## Point defects in crystals that contain titanium and their computed gap between filled and empty levels, maximum atomic spin moment and substitution energy

Here we have 11 point defects in crystals that contain titanium. Their gap between filled and empty levels, maximum atomic spin moment and substitution energy were computed with PBE, using CP2K 2026.2.

```
crystal      crystal structure                                                               defect  gap between filled and empty levels (eV)  max. spin moment of an atom (μB)  substitution energy (eV)
TiSnPb2O6                 P4mm                                           Bi-doped, cell of 40 atoms                                     0.000                             0.276                       2.0
Ba4Ti2PtO10               Cmce                                           Nb-doped, cell of 34 atoms                                     0.509                             0.478                       1.7
Ba2HfTiO6                 Amm2                                            N-doped, cell of 40 atoms                                     0.897                             0.871                       4.9
TiO2                      Pnma                                            V-doped, cell of 24 atoms                                     0.630                             0.957                       2.2
ZrTiPb2O6                 Pmm2                                            P-doped, cell of 30 atoms                                     0.000                             0.693                       5.2
ZrHfTi2O8                 Pmm2                                            P-doped, cell of 24 atoms                                     0.804                             0.928                       7.7
Rb2TiCl6                 Fm-3m                                           Sb-doped, cell of 36 atoms                                     0.287                             0.198                       4.7
Sr2HfTiO6                 I4/m                                            P-doped, cell of 40 atoms                                     0.628                             0.795                       7.3
La2TiPbO6                  R-3                                           Sb-doped, cell of 40 atoms                                     0.000                             0.431                       7.1
TiSiO4                    Cmmm                                            V-doped, cell of 24 atoms                                     0.493                             0.924                       1.9
BaTiO3                    Amm2  Fe-doped, +0.5% biaxial strain in the (001) plane, cell of 30 atoms                                     0.773                             3.187                       6.1
```

The maximum atomic spin moment runs from 0.198 μB for Sb-doped Rb2TiCl6 up to 3.187 μB for Fe-doped BaTiO3. On the whole, the gap between filled and empty levels follows the maximum atomic spin moment: a crystal with a larger maximum atomic spin moment usually has a larger gap between filled and empty levels. The tendency does not hold for V-doped TiO2 compared with N-doped Ba2HfTiO6. Although the maximum atomic spin moment of V-doped TiO2 is larger, at 0.957 μB against 0.871 μB, its gap between filled and empty levels of 0.630 eV is smaller than the 0.897 eV of N-doped Ba2HfTiO6. A mean maximum atomic spin moment of 1.512 μB holds for the 3 crystals that contain barium, while the rest average 0.650 μB.